# Work function and mean nearest-neighbour distance of films that contain arsenic

Here we have calculated the work function and mean nearest-neighbour distance for 11 films that contain arsenic, using PBEsol as the method and VASP as the program, and collected the results in a table.

| crystal | crystal structure | film | work function (eV) | mean nearest-neighbour distance (Å) |
|---|---|---|---|---|
| AlInAs2(10-10) | P-3m1 | 6.7 Å | 5.062 | 2.6466 |
| Pd3Bi2As4(001) | – | 9 Å, Bi at the surface | 4.365 | 2.5097 |
| AlAs(11-20) | NiAs type | 5.6 Å | 5.201 | 2.5073 |
| TaNbAsP(010) | Imm2 | 6.8 Å | 4.732 | 2.4968 |
| TiRhAs(110) | half-Heusler | 6.2 Å | 4.208 | 2.4596 |
| CeNi2As2(100) | I4/mmm | 8.0 Å | 4.144 | 2.4222 |
| Ni2BiAs(11-20) | P-6m2 | 7.6 Å | 4.576 | 2.4132 |
| LaNi2As2(101) | I4/mmm | 3.8 Å | 4.492 | 2.3937 |
| NiAs(10-10) | NiAs type | 6.2 Å | 4.971 | 2.3490 |
| AlGa2As2N(100) | I-4m2 | 5.6 Å | 4.737 | 2.1940 |
| CuAsS(001) | Pnma | 5.4 Å | 4.730 | 2.1557 |

Sorting the table by mean nearest-neighbour distance leaves the values of work function in no recognisable order, so the two appear unrelated in this set. It can also help to split the table into groups. The 3 crystals that contain aluminium have a mean work function of 5.000 eV, while the rest have a mean of 4.527 eV.